## Calculated density and density of states near the Fermi level for crystals that contain tungsten

For each of 10 crystals that contain tungsten, the density and density of states near the Fermi level were calculated with r2SCAN+rVV10 in VASP and entered in the table below.

| crystal | structure | density (g/cm³) | DOS within 0.2 eV of the Fermi level (states/eV per atom) |
|---|---|---|---|
| W2Si3Ge | Amm2 | 10.563 | 0.08 |
| PtWS4 | P-3m1 | 7.462 | 0.18 |
| WSnS4 | P2/m | 5.625 | 0.28 |
| ReWTe2S2 | P-6m2 | 8.739 | 0.28 |
| TiWSe2S2 | P3m1 | 6.283 | 0.30 |
| TaW2N3 | P-6m2 | 15.815 | 0.40 |
| TaWSe4 | P-6m2 | 8.762 | 0.40 |
| Ta2WMoP4 | Pmm2 | 10.578 | 0.43 |
| TaW3 | Ama2 | 18.335 | 0.61 |
| TiW3 | P2/m | 15.893 | 0.83 |

The density and the density of states near the Fermi level broadly go together: crystals whose density is higher mostly have a higher density of states near the Fermi level. W2Si3Ge and TiWSe2S2 do not fit the pattern. With 10.563 g/cm³, W2Si3Ge has a higher density than TiWSe2S2 with 6.283 g/cm³, yet the density of states near the Fermi level of W2Si3Ge (0.08 states/eV per atom) is lower than that of TiWSe2S2 (0.30 states/eV per atom).